Computed volume per atom and longitudinal speed of sound for a set of crystals of space group P3m1

The following table holds the volume per atom and longitudinal speed of sound of 13 crystals of space group P3m1. The values come from calculations in GPAW 26.7.0 with PBEsol.

```
crystal,volume per atom (Å³),longitudinal speed of sound (km/s)
AlInBiP,28.344,3.92
TiMo2SiC4,12.091,7.25
Ga2InSb3,30.479,3.86
MgZnHgTe3,31.802,3.25
NaLi5P2,16.082,6.87
WSiC2,11.545,6.72
Zr2HfPb3O9,14.390,4.94
LiGaS2,20.038,4.76
GeSn2Te2Se,27.660,3.58
SiGe,21.422,6.32
HfMo2SiC4,12.737,6.11
CsRbSnF6,18.048,2.92
SiGe3Sn2,26.048,4.61
```

MgZnHgTe3 shows the largest volume per atom in the table, 31.802 Å³. The smallest volume per atom, 11.545 Å³, belongs to WSiC2. Across the table, the longitudinal speed of sound mostly decreases as the volume per atom increases.

The tendency does not hold for AlInBiP compared with CsRbSnF6. Although the volume per atom of AlInBiP is larger, at 28.344 Å³ against 18.048 Å³, its longitudinal speed of sound of 3.92 km/s is higher than the 2.92 km/s of CsRbSnF6. The mean volume per atom is 12.124 Å³ among the 3 crystals that contain carbon and 23.431 Å³ among the others.